For 12 films with (101) faces, the ionisation energy, mean nearest-neighbour distance, surface energy and band gap given below were calculated with r2SCAN, using the unnamed code.

| crystal | crystal structure | film | ionisation energy (eV) | mean nearest-neighbour distance (Å) | surface energy (J/m²) | band gap (eV) |
|---|---|---|---|---|---|---|
| TiO2(101) | I4_1/amd | 7.0 Å | 8.0 | 1.851 | 0.60 | 3.23 |
| GeO2(101) | rutile | 9.7 Å | 7.7 | 1.804 | 1.76 | 2.53 |
| BeO(101) | P4_2/mnm | 11.6 Å | 7.5 | 1.572 | 1.84 | 6.27 |
| HfO2(101) | P4_2/nmc | 8.8 Å | 7.1 | 2.059 | 1.33 | 4.82 |
| ZrO2(101) | P4_2/nmc | 14.7 Å | 7.0 | 2.067 | 1.26 | 4.17 |
| HfSnO4(101) | I4_1/amd | 9.7 Å | 6.6 | 1.953 | 1.16 | 2.62 |
| LaClO(101) | P4/nmm | 14.2 Å | 6.4 | 2.569 | 0.98 | 4.47 |
| SrAlGaS4(101) | P4/nbm | 9.2 Å | 6.3 | 2.313 | 0.73 | 3.01 |
| SrAlGaSe4(101) | P4/nbm | 12.0 Å | 6.0 | 2.467 | 0.61 | 2.32 |
| Bi2TeO2(101) | I4/mmm | 11.4 Å | 4.1 | 2.389 | 0.43 | 0.86 |
| Mg4SiGe(101) | P4/mmm | 7.2 Å | 3.4 | 2.709 | 0.66 | 0.92 |
| BaAlGeF(101) | P4/nmm | 7.7 Å | 2.2 | 2.527 | 0.70 | 0.15 |

The band gap ranges from 0.15 eV for BaAlGeF(101) to 6.27 eV for BeO(101). Crystals with a larger band gap generally have a higher ionisation energy as well. Although LaClO(101) has a larger band gap than GeO2(101) (4.47 eV and 2.53 eV), its ionisation energy of 6.4 eV is lower than the 7.7 eV of GeO2(101).